For 9 crystals that contain arsenic, the minimum direct gaps were calculated with PBE. The calculations were run in Quantum ESPRESSO, and the results are collected in the table below. Before these calculations, all structures were relaxed with PBEsol. Unlike the other columns, the mean atomic mass comes from the formula alone.

```
crystal            minimum direct gap (eV)  mean atomic mass (u)
Al2GaAs2P (P3m1)                      1.39                 50.75
AlIn2As3 (P3m1)                       0.23                 80.23
Al8SbAs7 (Pmm2)                       1.03                 53.88
Na2Mg2SbAs (Pmma)                     1.05                 48.55
RbLaMg4As4 (P2/m)                     0.98                 62.13
B6As (R-3m)                           2.76                 19.97
GaAlAs2 (R3m)                         0.76                 61.64
Ga2InAsP2 (I-4m2)                     0.78                 65.19
RuAs2 (Pnnm)                          0.82                 83.64
```

The minimum direct gap ranges from 0.23 eV for AlIn2As3 to 2.76 eV for B6As. In general, the minimum direct gap falls as the mean atomic mass rises, though not in every case. The tendency does not hold for RuAs2 and GaAlAs2. Of the two, RuAs2 has the higher mean atomic mass, at 83.64 u compared with 61.64 u. Its minimum direct gap, however, is larger: 0.82 eV compared with 0.76 eV.